This table holds calculated minimum direct gaps for 17 crystals with the half-Heusler structure. The calculations used LDA (VWN) as implemented in FLEUR MaX-R8.1. The structures used here were first relaxed with PBEsol. The column of mean atomic mass comes from the chemical formula alone.

| crystal | minimum direct gap (eV) | mean atomic mass (u) |
|---|---|---|
| HfPtGe | 1.2 | 148.73 |
| ScPtSb | 0.8 | 120.60 |
| ScAuSn | 1.4 | 120.21 |
| ZrPtGe | 1.9 | 119.64 |
| YNiBi | 0.7 | 118.86 |
| LuNiSb | 1.2 | 118.47 |
| LaNiSb | 0.8 | 106.45 |
| TiPtGe | 1.8 | 105.19 |
| ScAuGe | 0.8 | 104.85 |
| HfNiGe | 1.2 | 103.27 |
| ScPdSb | 1.2 | 91.05 |
| ScAuSi | 1.6 | 90.00 |
| YNiSb | 1.3 | 89.79 |
| LiMgBi | 0.4 | 80.08 |
| VCoSn | 1.1 | 76.19 |
| VFeSb | 0.9 | 76.18 |
| LaOF | 4.9 | 57.97 |

For LaOF the minimum direct gap is 4.9 eV, the largest minimum direct gap listed. For LiMgBi it is 0.4 eV, the smallest minimum direct gap listed. No trend links the mean atomic mass to the minimum direct gap among the listed crystals. Along ScAuSi 1.6 eV, ScAuGe 0.8 eV, ScAuSn 1.4 eV, one element moves down its group, and the minimum direct gap goes up at some steps and down at others.